# Shear modulus and bulk modulus of crystals of space group Fm-3m

The following table contains calculated shear modulus and bulk modulus for 12 crystals of space group Fm-3m. The calculations used HSE06 as implemented in VASP 6.6.1. The column of mean atomic mass depends only on the formula of each crystal, not on the calculations.

| crystal | shear modulus (GPa) | bulk modulus (GPa) | mean atomic mass (u) |
|---|---|---|---|
| Ca2SiGeO6 | 149.86 | 225.72 | 28 |
| Ca2NbAlO6 | 113.67 | 192.66 | 30 |
| Sr2NbAlO6 | 116.23 | 185.74 | 39 |
| Sr2YFeO6 | 71.83 | 151.12 | 42 |
| Sr2TiSnO6 | 107.21 | 178.93 | 44 |
| Sr2LuFeO6 | 80.64 | 154.31 | 50 |
| Ba2ZrTiO6 | 109.62 | 175.96 | 51 |
| K2PtCl6 | 7.34 | 13.42 | 54 |
| Ba2TiPbO6 | 91.11 | 155.31 | 63 |
| NbAlPb2O6 | 98.46 | 189.70 | 63 |
| Rb2PtCl6 | 6.57 | 11.61 | 64 |
| Cs2PtCl6 | 5.38 | 9.72 | 75 |

The bulk modulus ranges from 9.72 GPa for Cs2PtCl6 to 225.72 GPa for Ca2SiGeO6. The table shows a tendency for the shear modulus to rise with the bulk modulus. NbAlPb2O6 and Ba2ZrTiO6 are one exception. NbAlPb2O6 has the higher bulk modulus of the two, 189.70 GPa compared with 175.96 GPa, while its shear modulus, 98.46 GPa, is lower than that of Ba2ZrTiO6, 109.62 GPa. The 3 crystals that contain chlorine have a mean bulk modulus of 11.58 GPa, the others a mean of 178.83 GPa.